**Results for films with (110) faces: surface energy and mean nearest-neighbour distance**

We calculate the surface energy and mean nearest-neighbour distance of 14 films with (110) faces with MACE-MPA-0, using MACE 0.3.16, and collect the results in the table below.

```
crystal       crystal structure    film  surface energy (J/m²)  mean nearest-neighbour distance (Å)
LaTaN2O(110)               Fmmm  11.2 Å                  1.011                                2.085
NiSi2(110)             fluorite   7.7 Å                  1.164                                2.325
MgSe(110)           zinc blende   8.4 Å                  0.454                                2.535
TiCrCN(110)              P4/mmm   8.3 Å                  1.281                                2.001
VNi2(110)                  Immm  10.3 Å                  2.268                                2.457
TiAu2(110)               I4/mmm   7.2 Å                  1.073                                2.793
Co3IrRu(110)               I4mm   5.5 Å                  2.602                                2.456
Mn3Si(110)                Fm-3m   7.9 Å                  2.136                                2.356
HfV2Si(110)             Heusler   8.6 Å                  1.783                                2.593
W4Mo(110)                  C2/m   4.2 Å                  3.364                                2.546
FeRh(110)             CsCl type  17.0 Å                  1.890                                2.598
Zr2ZnPt(110)               P4mm   4.7 Å                  1.199                                2.765
AlCo(110)             CsCl type  10.0 Å                  2.105                                2.436
InSb(110)           zinc blende   9.4 Å                  0.391                                2.840
```

Comparing the mean nearest-neighbour distance with the surface energy, we see no consistent pattern. Close values of the mean nearest-neighbour distance (2.535 Å for MgSe(110), 2.546 Å for W4Mo(110)) do not bring close values of the surface energy, which are 0.454 J/m² and 3.364 J/m².